Computed distance to the site's neighbours and change in volume per atom for a set of point defects in crystals that contain magnesium

For each of 12 point defects in crystals that contain magnesium, the distance to the site's neighbours and change in volume per atom given in the table were obtained from PET-MAD-S 1.6 calculations carried out with UPET.

```
crystal,crystal structure,defect,mean distance to neighbours (Å),change in volume (%)
MgAg,R-3m,12.5% Zn,2.94,-2.683
Ca2Mg3In,R-3m,"Sn-doped, cell of 24 atoms",3.11,-1.300
MgCd2Hg3Te6,P3m1,11.1% Au,2.74,-0.985
MgHgTe2,R3m,"Ag-doped, cell of 28 atoms",2.78,-0.765
MgZnCd2Se4,Amm2,"Al-doped, cell of 32 atoms",2.43,-0.714
MgCd6Te6Se,Cm,8.33% In,2.76,0.475
Mg2CdAsP,P3m1,"In-doped, cell of 30 atoms",2.63,0.539
MgZn2,P6_3/mmc,"In-doped, cell of 36 atoms",3.08,0.651
Mg2Ge,antifluorite,"Sn-doped, cell of 48 atoms",2.85,1.176
Mg2Sn,antifluorite,"Bi-doped, cell of 24 atoms",3.04,1.310
Mg4P2Se,P4/mmm,"Bi-doped, cell of 28 atoms",2.86,1.358
MgCuPI,Pmm2,25% Te,2.68,4.189
```

Within this set, the distance to the site's neighbours offers no reliable guide to the change in volume per atom. The 3 crystals that contain phosphorus have a mean change in volume per atom of 2.029 %, compared with -0.315 % for the remaining ones. The largest change in volume per atom in the table belongs to MgCuPI with 25% Te, with 4.189 %. At the other end of the range lies MgAg with 12.5% Zn, with -2.683 %.